The table below lists the electron affinity and band gap of 6 films that contain bromine, all calculated with MS2 in GPAW 26.7.0. The crystal structures were relaxed beforehand with PBEsol, not with the method used for these values.

| crystal | crystal structure | film | electron affinity (eV) | band gap (eV) |
|---|---|---|---|---|
| Ge3Br(111) | – | 10 Å, H-capped, Br at the surface | 5.041 | 0.625 |
| Li2IBr(11-20) | – | 8 Å, I at the surface | 1.734 | 5.308 |
| Li2BrCl(11-20) | P3m1 | 16.0 Å | 1.477 | 5.978 |
| Li2BrF(11-20) | – | 8 Å, F at the surface | 1.140 | 5.459 |
| LiBr(11-20) | – | 8 Å, Br at the surface | 1.667 | 5.823 |
| CsRbSiI5Br(010) | Imm2 | 11.9 Å | 4.971 | 0.795 |

The band gap ranges from 0.625 eV for Ge3Br(111) up to 5.978 eV for Li2BrCl(11-20). On the whole, electron affinity and band gap move in opposite directions here. Where the electron affinity is larger, the band gap is usually smaller. Compare Li2BrCl(11-20) with Li2BrF(11-20). Although Li2BrCl(11-20) has the larger electron affinity, 1.477 eV against 1.140 eV, its band gap of 5.978 eV is larger than that of Li2BrF(11-20), 5.459 eV.